## Lattice parameter c and density of crystals of space group P6_3/mcm that contain germanium from calculation

The table lists 6 crystals of space group P6_3/mcm that contain germanium with their lattice parameter c and density, calculated with PBE in the unnamed code. The mean atomic mass needs no calculation beyond the formula itself.

```
crystal  c (Å)  mean atomic mass (u)  density (g/cm³)
W5Ge3     5.20                 142.1             15.2
Ta5Ge3    5.34                 140.3             13.8
Hf5Ge3    5.57                 138.8             12.0
Mo5Ge3    5.15                  87.2              9.4
Ti5Ge3    5.22                  57.2              5.8
Y5Si3Ge   6.35                  66.8              4.7
```

The density ranges from 4.7 g/cm³ for Y5Si3Ge to 15.2 g/cm³ for W5Ge3. Comparing any two crystals, the one with the higher mean atomic mass usually has the higher density too. The tendency does not hold for Y5Si3Ge and Ti5Ge3. Although Y5Si3Ge has the higher mean atomic mass, 66.8 u compared with 57.2 u, its density of 4.7 g/cm³ is lower than the 5.8 g/cm³ of Ti5Ge3. The heavier atoms of Y5Si3Ge do not make it denser than Ti5Ge3, because they are spread over more space. Its volume per atom, 23.43 Å³, exceeds the 16.25 Å³ of Ti5Ge3, and density is mass divided by volume per atom.